Calculated volume per atom and density of states near the Fermi level for 18 crystals that contain bismuth. Method: PBE+D3(BJ). Code: GPAW 26.7.0. The mean atomic mass column comes from the formula, not from the calculations.

```
crystal	structure	volume per atom (Å³)	mean atomic mass (u)	DOS within 0.2 eV of the Fermi level (states/eV per atom)
VBiS4	P-6m2	20.029	64.7	0.679
Be2BiBr	P3m1	22.791	76.7	0.171
NbSi2Bi	P6_3mc	25.623	89.5	0.562
TaBiSe2O2	P3m1	18.749	96.6	0.756
TaBiAs2Cl2	P-6m2	21.415	101.8	0.513
TaBiSe2S2	P3m1	22.343	102.0	0.702
NbBi2SbF2	P-6m2	20.526	111.8	0.434
Bi2Sb2P3I3	Cm	30.378	113.5	0.328
AuBiS2	P3m1	26.551	117.5	0.243
BiPTe	P3m1	26.847	122.5	0.060
Ga2BiSbTe6	Pm	29.104	123.6	0.364
VBiTe4	P2/m	28.333	128.4	0.609
CuBiTe2	P-4m2	29.113	131.9	0.080
GaBi	zinc blende	32.013	139.4	0.096
BiSe	wurtzite	29.916	144.0	0.688
LuIn2Bi2As	P-6m2	35.882	149.6	0.061
GaInBi2	P3m1	34.994	150.6	0.083
AuBiTe2	P3m1	32.526	165.3	0.287
```

The volume per atom of LuIn2Bi2As is the largest here, 35.882 Å³. That of TaBiSe2O2 is the smallest, 18.749 Å³. Sorting by mean atomic mass roughly sorts by volume per atom too. A higher mean atomic mass mostly goes with a larger volume per atom.

Not all pairs follow. For NbBi2SbF2, mean atomic mass is 111.8 u and volume per atom is 20.526 Å³. For NbSi2Bi, mean atomic mass is 89.5 u and volume per atom is 25.623 Å³. So the higher mean atomic mass comes with the smaller volume per atom here. Another exception: VBiTe4 against Bi2Sb2P3I3. The mean atomic mass of VBiTe4 is higher, 128.4 u against 113.5 u. Its volume per atom is still smaller, 28.333 Å³ against 30.378 Å³.